The table lists the electron affinity, ionisation energy and band gap of 10 films with (111) faces, as calculated with PBEsol in VASP.

\begin{tabular}{lrrrrr}
\hline
crystal & crystal structure & film & electron affinity (eV) & ionisation energy (eV) & band gap (eV) \\
\hline
Ge(111) & diamond & 19.7 Å, H-capped & 4.1 & 4.319 & 0.211 \\
Si4Cl(111) & – & 13 Å, H-capped, Cl at the surface & 4.9 & 5.616 & 0.725 \\
Ag2O(111) & Pn-3m & 5.4 Å & 4.7 & 5.399 & 0.732 \\
Si(111) & diamond & 9.5 Å, H-capped & 3.8 & 4.787 & 1.000 \\
Na2O(111) & antifluorite & 9.6 Å & 1.5 & 3.100 & 1.614 \\
Li2Te(111) & antifluorite & 14.9 Å & 1.9 & 4.478 & 2.598 \\
Cs2TeCl6(111) & Fm-3m & 12.1 Å & 3.4 & 6.061 & 2.661 \\
C(111) & diamond & 14.4 Å, H-capped & 0.8 & 3.481 & 2.724 \\
Cs2HfCl6(111) & Fm-3m & 17.8 Å & 2.6 & 6.799 & 4.168 \\
SrF2(111) & fluorite & 6.6 Å & 1.3 & 7.707 & 6.406 \\
\hline
\end{tabular}

In general, the band gap is smaller where the electron affinity is larger. Cs2TeCl6(111) and Na2O(111) go against this. Although the electron affinity of Cs2TeCl6(111) (3.4 eV) is larger than that of Na2O(111) (1.5 eV), a larger band gap is obtained for Cs2TeCl6(111): 2.661 eV against 1.614 eV. Among the listed crystals, the electron affinity is largest for Si4Cl(111), at 4.9 eV, and smallest for C(111), at 0.8 eV.